# Results for crystals of space group Pm-3m: density, volume per atom and density of states near the Fermi level

Below are the density, volume per atom and density of states near the Fermi level of 10 crystals of space group Pm-3m, all calculated with SCAN in VASP.

| crystal | density (g/cm³) | volume per atom (Å³) | DOS within 0.2 eV of the Fermi level (states/eV per atom) |
|---|---|---|---|
| LaB6 | 4.76 | 10.156 | 0.12 |
| TaO | 13.29 | 12.306 | 0.26 |
| Zr4CN3 | 7.09 | 12.273 | 0.29 |
| NbO | 7.11 | 12.720 | 0.34 |
| ScCd3C | 6.67 | 19.641 | 0.42 |
| S | 3.13 | 16.990 | 0.44 |
| La3TlC | 7.39 | 28.470 | 0.53 |
| Cr3GaO | 7.34 | 10.940 | 0.68 |
| ScAg3C | 7.83 | 16.139 | 0.75 |
| Cr3GaN | 7.33 | 10.863 | 0.89 |

The largest volume per atom belongs to La3TlC (28.470 Å³), while LaB6 has the smallest (10.156 Å³). The density of states near the Fermi level and the volume per atom don't seem to be related in any clear way here. A mean volume per atom of 19.131 Å³ holds for the 4 crystals that contain carbon, compared with 12.329 Å³ for the others.